Effective electron mass, effective hole mass and minimum direct gap of crystals that contain nitrogen

We calculated the effective electron mass, effective hole mass and minimum direct gap of 14 crystals that contain nitrogen with LDA, using CP2K 2026.2, and the results are collected in the table. Before these calculations, the structures had been relaxed with a different method, PBE. Unlike the other columns, the mean atomic mass needs no calculation beyond the chemical formula.

| crystal | electron mass (mₑ) | hole mass (mₑ) | minimum direct gap (eV) | mean atomic mass (u) |
|---|---|---|---|---|
| Sc2AlIn2BN6 (Cm) | 0.2 | 1.3 | 1.4 | 37 |
| SiGe5N8 (R-3m) | 0.4 | 0.8 | 2.0 | 36 |
| SiGe5N8 (F-43m) | 0.4 | 0.7 | 1.8 | 36 |
| Sc3AlGaN5 (R3m) | 0.4 | 0.7 | 1.4 | 30 |
| Al2GaN3 (Pm) | 0.3 | 0.6 | 3.1 | 28 |
| Al5Ga2InN8 (P-42m) | 0.2 | 0.6 | 2.4 | 31 |
| ScGa2BN4 (Pm) | 0.3 | 0.5 | 2.2 | 31 |
| AlGa7N8 (Cm) | 0.2 | 0.4 | 1.9 | 39 |
| YSc2GaN4 (I4/mmm) | 0.3 | 0.4 | 0.4 | 38 |
| Al3GaIn4N8 (Cm) | 0.1 | 0.4 | 0.7 | 45 |
| B6PN5 (Cm) | 0.4 | 0.3 | 2.1 | 14 |
| YSc2N3 (Cmcm) | 0.3 | 0.3 | 0.4 | 37 |
| Ga6AsN5 (P31m) | 0.1 | 0.3 | 0.7 | 47 |
| Cu3Ag3N2 (P-4m2) | 0.6 | 0.3 | 0.6 | 68 |

The minimum direct gap and the mean atomic mass tend to run against each other. Where the minimum direct gap is larger, the mean atomic mass is mostly lower. The tendency does not always hold. For SiGe5N8 (R-3m) the minimum direct gap is 2.0 eV, for Sc3AlGaN5 it is 1.4 eV. The mean atomic mass of SiGe5N8 (R-3m) is 36 u, which is higher than the 30 u of Sc3AlGaN5.